# Results for films with (010) faces that contain germanium: density of states near the Fermi level and work function

Listed below are the density of states near the Fermi level and work function of 14 films with (010) faces that contain germanium. All values were calculated at the LDA level, with VASP 6.6.1 used throughout. Prior to these calculations, the structures were relaxed with PBEsol.

```
crystal           crystal structure                    film  DOS within 0.2 eV of the Fermi level (states/eV per atom)  work function (eV)
Pt3Ge(010)                     C2/m                  11.7 Å                                                       0.61                5.60
Ni2Ge(010)                     Pnma                   7.6 Å                                                       0.63                5.09
Pt2SiGe(010)                 P2_1/m                   7.3 Å                                                       0.38                5.00
PtGe2(010)                     Pnnm                   9.3 Å                                                       0.60                4.92
Rh2SiGe(010)                 Pmc2_1                  12.9 Å                                                       0.34                4.88
PtIrSiGe(010)                P2_1/m                   3.6 Å                                                       0.45                4.81
NiPdGe2(010)                 P2_1/m                   7.0 Å                                                       0.48                4.81
WSiGe(010)                       Cm                   9.2 Å                                                       0.60                4.66
Ta2GeTe(010)                   Imm2                   7.2 Å                                                       0.55                4.57
WMoSi3Ge(010)                  Amm2                   9.1 Å                                                       0.49                4.57
NbW2SiGe5(010)                   Cm                   9.3 Å                                                       0.71                4.54
Si3GeSn6Pb2(010)                  –  8 Å, Pb at the surface                                                       0.47                4.29
TiSiGe(010)                    Fdd2                  10.8 Å                                                       0.68                4.19
Si3Ge3PbC(010)                   Cm                   7.7 Å                                                       0.28                4.07
```

Of all entries, Pt3Ge(010) has the largest work function and Si3Ge3PbC(010) the smallest, with 5.60 eV and 4.07 eV respectively. No clear relation between the work function and the density of states near the Fermi level is apparent in this table. Although WMoSi3Ge(010) and NbW2SiGe5(010) have almost equal work functions (4.57 eV and 4.54 eV), a clear difference in the density of states near the Fermi level is found, with 0.49 states/eV per atom against 0.71 states/eV per atom. A mean work function of 5.08 eV is obtained for the 4 crystals that contain platinum, compared with 4.57 eV for the rest.